Listed are 18 crystals that contain indium with their band gaps, as calculated with PBE0@PBE in GPAW. The underlying structures come from a prior relaxation with LDA. Unlike the other columns, the mean atomic mass comes from the formula alone.

```
crystal	structure	mean atomic mass (u)	band gap (eV)
In2O3	R-3c	55.53	3.528
Al2InAs3	P3m1	65.59	2.399
GaIn2N3	P-3m1	56.90	2.259
AlGaIn2As4	Pmm2	78.25	1.804
GaIn2N3	P3m1	56.90	1.732
InGaZnO4	R3m	44.85	3.971
In2Cd3GeO8	Cm	54.82	2.490
InAlN2	R3m	42.45	2.627
Al2GaInP4	Pm	45.30	2.726
Ga2InN3	P3m1	49.38	2.317
YInAg2Te4	I-4	116.23	2.566
ZnIn2O4	spinel	51.29	3.770
Ga2InAs3	Imm2	79.84	1.595
Al2InBAs4	Pm	59.91	1.836
GaInP2	P3m1	61.62	2.172
InHO2	Pmn2_1	36.96	4.612
InAlN2	P3m1	42.45	2.788
Al3InN4	Pm-3m	31.47	4.037
```

A higher mean atomic mass generally goes with a smaller band gap in this set. YInAg2Te4 departs from this. Its mean atomic mass is higher than that of GaIn2N3 (P3m1) (116.23 u against 56.90 u), yet its band gap is larger (2.566 eV against 1.732 eV). InGaZnO4 and Al2GaInP4 have nearly the same mean atomic mass (44.85 u and 45.30 u) but clearly different band gap (3.971 eV and 2.726 eV). Separating the 5 crystals that contain oxygen gives a mean band gap of 3.674 eV for them and 2.374 eV for the rest.